Selected crystals of four elements: calculated maximum atomic spin moment, formation energy and density

Listed below are 8 crystals of four elements with their maximum atomic spin moment, formation energy and density. All values were computed with LDA using VASP.

```
crystal           max. spin moment of an atom (μB)  formation energy (eV/atom)  density (g/cm³)
GaFeAg2Te4 (I-4)                               2.6                       -0.01             6.40
ZrCr2MoN4 (P3m1)                               0.0                       -0.99             7.83
MnCoAgSn (F-43m)                               3.3                        0.27             9.75
TiMn2SnO6 (R3)                                 4.1                       -2.16             5.82
Fe2CoNiB2 (Fmm2)                               1.0                       -0.35             8.44
MnZnTeSe (R-3m)                                3.8                       -0.09             7.15
TiV2WO8 (Cmmm)                                 1.1                       -2.82             6.37
CoNiC2O6 (R-3)                                 2.6                       -1.36             4.66
```

The table shows a broad positive relation between formation energy and density: a higher formation energy usually accompanies a higher density. An exception is GaFeAg2Te4: its formation energy is higher than that of ZrCr2MoN4 (-0.01 eV/atom against -0.99 eV/atom), yet its density is lower (6.40 g/cm³ against 7.83 g/cm³). CoNiC2O6 and TiV2WO8 also depart from the tendency. CoNiC2O6 has the higher formation energy (-1.36 eV/atom against -2.82 eV/atom), but its density, 4.66 g/cm³, is lower than that of TiV2WO8, 6.37 g/cm³. No crystal in the table exceeds MnCoAgSn in formation energy (0.27 eV/atom), and none falls below TiV2WO8 (-2.82 eV/atom).

LDA usually gives volumes slightly smaller than measured, and so densities slightly too high.